Calculated Young's modulus and lattice parameter a for crystals of space group P4_2/mnm

This table collects calculated Young's modulus and lattice parameter a for 8 crystals of space group P4_2/mnm. The method throughout is r2SCAN, and the program is the unnamed code.

```
crystal  Young's modulus (GPa)  a (Å)
CdO                         35  6.089
ZnO                         95  5.513
In2MoO6                    198  4.815
SnO2                       254  4.759
Ga2MoO6                    269  4.580
Al2MoO6                    342  4.487
GeO2                       372  4.411
SiO2                       547  4.185
```

- In this table the order of the crystals by the lattice parameter a is exactly their order by the Young's modulus turned around.
- The highest Young's modulus in the table belongs to SiO2 (547 GPa). The lowest Young's modulus belongs to CdO (35 GPa).
- A simple case is the series Al2MoO6 342 GPa, Ga2MoO6 269 GPa, In2MoO6 198 GPa: one element steps down its group, and with every step the Young's modulus falls.